### A table of work function and density of states near the Fermi level for films with (010) faces

Every value in the table below is a calculated one: the unnamed code was used with r2SCAN+rVV10 to obtain the work function and density of states near the Fermi level of 10 films with (010) faces. The structures themselves come from an earlier relaxation with r2SCAN, not from the method used for the properties.

| crystal | crystal structure | film | work function (eV) | DOS within 0.2 eV of the Fermi level (states/eV per atom) |
|---|---|---|---|---|
| TiRuO4(010) | Cmmm | 13.2 Å | 6.01 | 0.32 |
| NiPt3Si4(010) | P2_1/m | 7.1 Å | 4.83 | 0.34 |
| Sc2Pt3Si2(010) | Pbam | 13.0 Å | 3.73 | 0.39 |
| TiNbCN(010) | C2/m | 7.7 Å | 3.54 | 0.41 |
| Ni3Sn3Bi(010) | Cm | 6.1 Å | 4.51 | 0.60 |
| Fe6Co5Ni(010) | Cmmm | 17.8 Å | 4.95 | 0.60 |
| Ni3Ag2Sn2(010) | Cm | 10.0 Å | 4.57 | 0.61 |
| Nb4CN(010) | P2_1/m | 4.7 Å | 3.60 | 0.65 |
| HfCoNiSi2(010) | C2/m | 7.4 Å | 4.76 | 0.84 |
| ZrHfCo4Si4(010) | C2/m | 5.5 Å | 4.60 | 0.93 |

In this table the density of states near the Fermi level and the work function show no clear relation to each other. Of all the crystals in the table, TiRuO4(010) has the largest work function, at 6.01 eV, and TiNbCN(010) the smallest work function, at 3.54 eV.